Calculated volume per atom and density of crystals of space group P4/mmm that contain oxygen

The table lists the volume per atom and density of 10 crystals of space group P4/mmm that contain oxygen, calculated with PET-OMat-S+D3(BJ) in UPET. Unlike the other columns, the mean atomic mass follows from the chemical formula rather than from calculation.

\begin{tabular}{lrrr}
\hline
crystal & mean atomic mass (u) & volume per atom (Å³) & density (g/cm³) \\
\hline
SrZrAl2O6 & 32.9 & 10.08 & 5.4 \\
BaSrTi2O6 & 41.7 & 12.44 & 5.6 \\
BaSrZr2O6 & 50.3 & 14.61 & 5.7 \\
Sr2CeSnO6 & 53.0 & 15.33 & 5.7 \\
Ba2TiSnO6 & 53.7 & 13.64 & 6.5 \\
Ba3ZrSn2O9 & 59.0 & 14.60 & 6.7 \\
Ba2HfTiO6 & 59.7 & 13.76 & 7.2 \\
Ba2InBiO6 & 69.4 & 15.62 & 7.4 \\
BaSrHf2O6 & 67.8 & 14.26 & 7.9 \\
HfSnO4 & 60.2 & 10.97 & 9.1 \\
\hline
\end{tabular}

The density ranges from 5.4 g/cm³ for SrZrAl2O6 to 9.1 g/cm³ for HfSnO4. In most cases the mean atomic mass is higher where the density is higher. Compared with Ba2InBiO6, HfSnO4 has a higher density (9.1 g/cm³ against 7.4 g/cm³), while its mean atomic mass is lower (60.2 u against 69.4 u). Ba2InBiO6 is the less dense of the two even though its atoms are heavier. The reason is volume: its volume per atom is 15.62 Å³, compared with 10.97 Å³ for HfSnO4, and density equals mean atomic mass divided by volume per atom. Crystals that contain hafnium (3 in total) show a mean density of 8.1 g/cm³, compared with 6.1 g/cm³ for the others.